## Density and density of states near the Fermi level of crystals of space group P-6m2

I calculated the density and density of states near the Fermi level of 6 crystals of space group P-6m2 with PBEsol, using VASP, and collected the results in the table below.

| crystal | density (g/cm³) | DOS within 0.2 eV of the Fermi level (states/eV per atom) |
|---|---|---|
| Ga5Hg | 8.017 | 0.36 |
| BaSc2Zr | 4.739 | 1.45 |
| Lu2Sc2Si3 | 5.085 | 0.75 |
| Ni4GeSn | 9.439 | 0.62 |
| NiPd2RuGe2 | 10.506 | 0.56 |
| TaNb2N3 | 10.624 | 0.09 |

Of all the crystals here, TaNb2N3 has the highest density (10.624 g/cm³) and BaSc2Zr the lowest density (4.739 g/cm³). Crystals with a higher density mostly have a lower density of states near the Fermi level. This does not hold for Ni4GeSn and Ga5Hg: Ni4GeSn has the higher density of the two, 9.439 g/cm³ against 8.017 g/cm³, and still the higher density of states near the Fermi level, 0.62 states/eV per atom against 0.36 states/eV per atom.